Using VASP 6.6.1 with PBE+D3(BJ)+U, I calculated the mean nearest-neighbour distance and density of 15 crystals of three elements, as listed below. The mean atomic mass did not need a calculation and simply followed from the chemical formula.

```
crystal     structure  mean nearest-neighbour distance (Å)  mean atomic mass (u)  density (g/cm³)
ZnSiN2         Pna2_1                               1.8015                  30.4             5.07
Mg4Se3S         P-43m                               2.4934                  45.8             3.06
Hg4Se3S         P-43m                               2.6161                 133.9             7.77
CuSnO2           P4mm                               2.0340                  53.6             6.09
CdSnO2           P4mm                               2.2161                  65.8             6.44
ZnCdSe2          P3m1                               2.4934                  83.9             5.50
AlCuO2       P6_3/mmc                               1.8691                  30.6             5.11
Zn4Se3S         P-43m                               2.3711                  66.3             5.15
MgSnO2           P4mm                               2.0536                  43.8             4.26
ZnHgS2            R3m                               2.3697                  82.5             6.16
AlAuO2       P6_3/mmc                               1.9731                  64.0             9.50
HgZnTe2           R3m                               2.6829                 130.3             6.90
ZnSn3O4          P4mm                               2.0749                  60.7             5.91
LiCdAs   half-Heusler                               2.6945                  64.8             5.36
Cd4Se3S         P-43m                               2.5908                  89.8             5.37
```

Of all the crystals in the table, LiCdAs came out with the largest mean nearest-neighbour distance, 2.6945 Å, while ZnSiN2 came out with the smallest mean nearest-neighbour distance, 1.8015 Å. There was a general tendency for a larger mean nearest-neighbour distance to go with a higher mean atomic mass.

LiCdAs and ZnCdSe2 did not fit this. The mean nearest-neighbour distance of LiCdAs was larger (2.6945 Å against 2.4934 Å), but its mean atomic mass was lower, 64.8 u against 83.9 u. HgZnTe2 and LiCdAs had nearly the same mean nearest-neighbour distance (2.6829 Å and 2.6945 Å) but clearly different mean atomic mass: 130.3 u against 64.8 u. Down one group, the mean nearest-neighbour distance increased at each step, as the series Zn4Se3S 2.3711 Å, Cd4Se3S 2.5908 Å, Hg4Se3S 2.6161 Å showed.